For 15 indium vacancies, the gap between filled and empty levels, defect formation energy, maximum atomic spin moment and maximum shift of a host atom below were computed with r2SCAN using the unnamed plane-wave code.

| crystal | crystal structure | defect | gap between filled and empty levels (eV) | defect formation energy (eV) | max. spin moment of an atom (μB) | max. shift of a host atom (Å) |
|---|---|---|---|---|---|---|
| GaIn5Se6 | – | In vacancy (site 4 of 5), sheet, cell of 35 atoms | 0.00 | 2.806 | 0.1 | 1.0 |
| GaInS2 | – | In vacancy, sheet, cell of 35 atoms | 0.14 | 3.124 | 0.2 | 1.8 |
| Ga2InP3 | P6_3mc | In vacancy, cell of 35 atoms | 0.00 | 3.898 | 0.4 | 0.4 |
| AlGa3In2N6 | P3m1 | In vacancy (site 1 of 2), cell of 35 atoms | 0.20 | 5.828 | 0.6 | 0.2 |
| AlGaIn2N4 | P3m1 | In vacancy (site 1 of 2), cell of 31 atoms | 0.51 | 6.021 | 0.7 | 0.2 |
| InAlN2 | I-42d | In vacancy, cell of 31 atoms | 0.00 | 6.036 | 0.2 | 0.3 |
| GaInCu2O4 | Pmma | In vacancy, cell of 31 atoms | 0.00 | 6.098 | 0.3 | 0.1 |
| GaIn3N4 | P-43m | In vacancy, cell of 31 atoms | 0.16 | 6.161 | 0.5 | 0.2 |
| Sc2AlInO6 | R3 | In vacancy, cell of 39 atoms | 0.81 | 8.135 | 0.6 | 0.3 |
| Al3InO6 | R3 | In vacancy, cell of 39 atoms | 0.31 | 8.286 | 0.6 | 0.3 |
| Al2GaInO6 | R3 | In vacancy, cell of 39 atoms | 0.39 | 8.415 | 0.6 | 0.2 |
| ScAl2InO6 | R3 | In vacancy, cell of 39 atoms | 0.33 | 8.597 | 0.6 | 0.2 |
| Ga3InO6 | R3 | In vacancy, cell of 39 atoms | 0.41 | 8.702 | 0.6 | 0.3 |
| ScInO3 | P6_3/mmc | In vacancy, cell of 29 atoms | 0.00 | 9.226 | 0.3 | 1.3 |
| InBO3 | R-3c | In vacancy, cell of 39 atoms | 0.00 | 10.587 | 0.2 | 0.1 |

In most pairs of crystals, the one with the larger gap between filled and empty levels also has the larger maximum atomic spin moment. Compare the In vacancy in GaInS2 and the In vacancy in Ga2InP3: the gap between filled and empty levels is 0.14 eV against 0.00 eV, so larger for the In vacancy in GaInS2, but the maximum atomic spin moment of the In vacancy in GaInS2, 0.2 μB, is smaller than the 0.4 μB of the In vacancy in Ga2InP3. The 7 crystals that contain aluminium average 0.36 eV in gap between filled and empty levels, the others 0.09 eV. The energies given are those of neutral defects, taking atoms from or giving them to the pure elements.